The table below lists the formation energy, melting point and density of states near the Fermi level of 8 crystals that contain zirconium, as calculated with r2SCAN in VASP. Melting was simulated with a machine-learned potential, and the result corrected to r2SCAN.

```
crystal,structure,formation energy (eV/atom),melting point (K),DOS within 0.2 eV of the Fermi level (states/eV per atom)
ZrZn2,cubic Laves,-0.32,1375,1.242
Zr2Ni,I4/mcm,-0.32,1236,0.935
ZrAl,Cmcm,-0.53,1696,0.596
ZrNi,Cmcm,-0.47,1529,0.563
ZrPt,Cmcm,-1.22,2023,0.399
ZrSi,Cmcm,-0.98,2507,0.258
ZrRu,CsCl type,-0.74,2422,0.253
ZrGa3,I4/mmm,-0.52,1477,0.218
```

Taken as a whole, the data suggest that a higher formation energy is usually accompanied by a lower melting point. ZrNi and ZrGa3 illustrate that the relation is not strict: ZrNi has the higher formation energy of the two (-0.47 eV/atom against -0.52 eV/atom), yet the higher melting point (1529 K against 1477 K). The melting point ranges from 1236 K for Zr2Ni to 2507 K for ZrSi.